## Point defects in crystals that contain platinum: change in volume per atom and distance to the site's neighbours

Using UPET 0.3.1 with PET-MAD-S 1.6, we calculated the change in volume per atom and distance to the site's neighbours of 8 point defects in crystals that contain platinum. The results are tabulated here.

| crystal | crystal structure | defect | change in volume (%) | mean distance to neighbours (Å) |
|---|---|---|---|---|
| NiPt3Si4 | P2_1/m | 12.5% Cu | -0.99 | 2.565 |
| NiPtSi2 | Pmn2_1 | 25% In | 10.75 | 2.822 |
| LiPt2 | cubic Laves | 25% Bi | 3.90 | 3.178 |
| TiAl6Pt2 | I4/mmm | Cd-doped, cell of 36 atoms | 0.96 | 2.665 |
| InHgPt | P3m1 | Cd-doped, cell of 36 atoms | -0.05 | 2.846 |
| ScInPdPt | F-43m | Ge-doped, cell of 32 atoms | -0.90 | 2.717 |
| PtRhRu2 | Pmm2 | 12.5% Au | 1.87 | 2.774 |
| In2Pt | antifluorite | 2.5% Ga | -0.50 | 2.658 |

Crystals with a larger distance to the site's neighbours tend to have a larger change in volume per atom as well. An exception is Cd-doped InHgPt, whose distance to the site's neighbours of 2.846 Å exceeds that of PtRhRu2 with 12.5% Au (2.774 Å), yet whose change in volume per atom (-0.05 %) is smaller than that of PtRhRu2 with 12.5% Au (1.87 %).

On average, change in volume per atom is -0.48 % for the 3 crystals that contain indium and 3.30 % for the rest. With a distance to the site's neighbours of 2.822 Å, NiPtSi2 with 25% In is close to Cd-doped InHgPt (2.846 Å). Their changes in volume per atom, however, are 10.75 % and -0.05 %.